What follows is a table of density, degree of spin polarisation near the Fermi level and volume per atom for 9 crystals that contain tin, computed with PBE+D3(BJ) in VASP. Mean atomic mass in the table comes from the formula, not from the calculations.

| crystal | structure | density (g/cm³) | mean atomic mass (u) | degree of spin polarisation (%) | volume per atom (Å³) |
|---|---|---|---|---|---|
| Al2CuSnO6 | P-3m1 | 4.99 | 33.22 | 91 | 11.06 |
| VSnS4 | C2/m | 4.23 | 49.65 | 59 | 19.51 |
| VSn2S6 | P-3m1 | 4.31 | 53.41 | 86 | 20.57 |
| VSnSe3S | Pm | 5.54 | 73.10 | 50 | 21.93 |
| VSnSe4 | P3m1 | 5.94 | 80.92 | 70 | 22.61 |
| ReSnTe2S2 | P-6m2 | 7.57 | 104.04 | 11 | 22.81 |
| VSn2Se6 | P-3m1 | 6.01 | 84.69 | 69 | 23.40 |
| VSnTe4 | P2/m | 6.84 | 113.34 | 27 | 27.50 |
| VSnTe4 | P3m1 | 6.81 | 113.34 | 52 | 27.64 |

Of all entries, Al2CuSnO6 shows the highest degree of spin polarisation near the Fermi level, 91 %, and ReSnTe2S2 the lowest, 11 %. By and large, the degree of spin polarisation near the Fermi level is lower for crystals whose mean atomic mass is higher. An exception shows up with VSnSe4, whose mean atomic mass of 80.92 u is higher than that of VSnS4 (49.65 u). Its degree of spin polarisation near the Fermi level, 70 %, is nonetheless higher than the 59 % of VSnS4. Averaged over the 3 crystals that contain tellurium, the degree of spin polarisation near the Fermi level is 30 %, compared with 71 % for the rest.

These results say nothing about whether all the crystals can be made, and some of them exist only on paper.